## How crystals that contain boron compare in effective hole mass and band gap

Using SIESTA and PBE+D3(BJ), we calculated the effective hole mass and band gap for 6 crystals that contain boron, and the table shows the results. One property here is not a result of the calculations at all: the mean atomic mass follows from the formula alone.

\begin{tabular}{lrrr}
\hline
crystal & hole mass (mₑ) & band gap (eV) & mean atomic mass (u) \\
\hline
InBSbP (R3m) & 0.2 & 0.57 & 69.59 \\
Zn6AlGa2BN8 (P1) & 1.0 & 0.87 & 37.87 \\
Zn3GaBN4 (Cc) & 1.0 & 0.72 & 36.97 \\
GaBP2 (P-4m2) & 0.2 & 0.31 & 35.62 \\
B3P2N (Imm2) & 0.3 & 0.71 & 18.06 \\
AlB7N8 (Cmm2) & 1.3 & 3.95 & 13.42 \\
\hline
\end{tabular}

There is a clear tendency here for a larger effective hole mass to come with a larger band gap. Averaged over the 3 crystals that contain phosphorus, the effective hole mass is 0.2 mₑ. Averaged over all the others, it is 1.1 mₑ.

Band gaps calculated with PBE+D3(BJ) usually come out smaller than measured ones. Whether all of these crystals can be made remains an open question that calculations of this kind do not answer, and some exist only on paper.